VASP calculations with SCAN provided the lattice parameter a and density of states near the Fermi level of the 6 crystals of space group P6/mmm that contain tantalum in the table.

| crystal | a (Å) | DOS within 0.2 eV of the Fermi level (states/eV per atom) |
|---|---|---|
| Ta | 4.81 | 0.95 |
| TaAl2 | 4.46 | 0.62 |
| TaP2 | 4.16 | 0.58 |
| TaGa2 | 4.47 | 0.49 |
| TaC2 | 3.25 | 0.43 |
| TaB2 | 3.07 | 0.32 |

Crystals with a higher density of states near the Fermi level generally have a larger lattice parameter a as well. TaAl2 departs from this tendency: its density of states near the Fermi level is higher than that of TaGa2 (0.62 states/eV per atom against 0.49 states/eV per atom), yet its lattice parameter a is smaller (4.46 Å against 4.47 Å). The lattice parameter a is largest for Ta, at 4.81 Å, and smallest for TaB2, at 3.07 Å.